Lattice parameter b, Young's modulus and Debye temperature of crystals of space group P1

This entry covers 9 crystals of space group P1. Their lattice parameter b, Young's modulus and Debye temperature were calculated with Stillinger-Weber, using LAMMPS 22 Jul 2025.

| crystal | b (Å) | Young's modulus (GPa) | elastic Debye temperature (K) |
|---|---|---|---|
| Zn3Cd2HgS6 | 6.89 | 75.7 | 282.19 |
| Zn3CdHg2S6 | 6.89 | 67.4 | 251.64 |
| ZnCd6HgSe8 | 7.36 | 75.3 | 244.62 |
| Zn4Hg5Te6S3 | 7.43 | 55.5 | 189.38 |
| Zn2Cd4Te5S | 7.62 | 58.6 | 211.39 |
| Zn2CdHg3Te6 | 7.76 | 45.5 | 164.57 |
| Zn2Cd3HgTe6 | 7.77 | 50.5 | 184.45 |
| Zn2CdHgS4 | 7.95 | 76.5 | 275.52 |
| Zn4Te2SeS | 8.28 | 86.8 | 285.94 |

The Young's modulus is highest for Zn4Te2SeS, with 86.8 GPa. It is lowest for Zn2CdHg3Te6, with 45.5 GPa. Sorting by Debye temperature roughly sorts by Young's modulus in the same direction. The match is not exact. Zn3Cd2HgS6 has a higher Debye temperature than Zn2CdHgS4, at 282.19 K against 275.52 K. Yet its Young's modulus is lower, at 75.7 GPa against 76.5 GPa. Averaged over the 5 crystals that contain tellurium, the Young's modulus is 59.4 GPa. Averaged over all others, it is 73.7 GPa.